A table of density and volume per atom for crystals that contain cadmium

For this exercise we took 15 crystals that contain cadmium and calculated their density and volume per atom with PBE, using VASP. The results are in the table. Note for beginners: the mean atomic mass was obtained from the chemical formula alone, not from the calculations.

```
crystal     structure  density (g/cm³)  volume per atom (Å³)  mean atomic mass (u)
Mg5CdS6         P-3m1              3.2                  18.4                 35.52
CdSeS3            R32              4.1                  23.1                 57.51
Zn2CdS3         I-4m2              4.3                  22.0                 56.56
ZnCdSe2        P6/mmm              4.4                  31.6                 83.93
CdSe       P2_12_12_1              4.6                  34.6                 95.69
MgCd3Se4         P3m1              4.8                  29.4                 84.68
MgTiCd          P-6m2              5.1                  20.0                 61.53
Cd4Se3S         P-43m              5.2                  28.9                 89.83
MgCd5Te6         P3m1              5.2                  36.0                112.66
Zn2CdSe3        I-4m2              5.2                  25.5                 80.01
Cd2Se           F-43m              6.3                  26.8                101.26
CdSnSe2        P4/mmm              6.5                  24.8                 97.27
CdGe2     cubic Laves              6.6                  21.6                 85.89
Cd2SnO4        spinel              6.7                  14.5                 58.22
CdHg3Se4        P-43m              7.0                  30.6                128.76
```

The largest volume per atom in the table belonged to MgCd5Te6, with 36.0 Å³, and the smallest to Cd2SnO4, with 14.5 Å³. As a rule, a higher mean atomic mass went along with a larger volume per atom in this table. The rule was a tendency, and it had exceptions. The trend did not hold for every pair. CdSnSe2 had the higher mean atomic mass (97.27 u against 83.93 u), yet its volume per atom (24.8 Å³) was smaller than that of ZnCdSe2 (31.6 Å³). We split the table into two groups. The 9 crystals that contain selenium had a mean volume per atom of 28.4 Å³, and the rest had a mean of 22.1 Å³. We compared CdSeS3 and Cd2SnO4, which had nearly the same mean atomic mass: 57.51 u and 58.22 u. Their volume per atom came out clearly different, at 23.1 Å³ and 14.5 Å³. It is common for PBE to give slightly larger volumes than measurement does, and so slightly lower densities.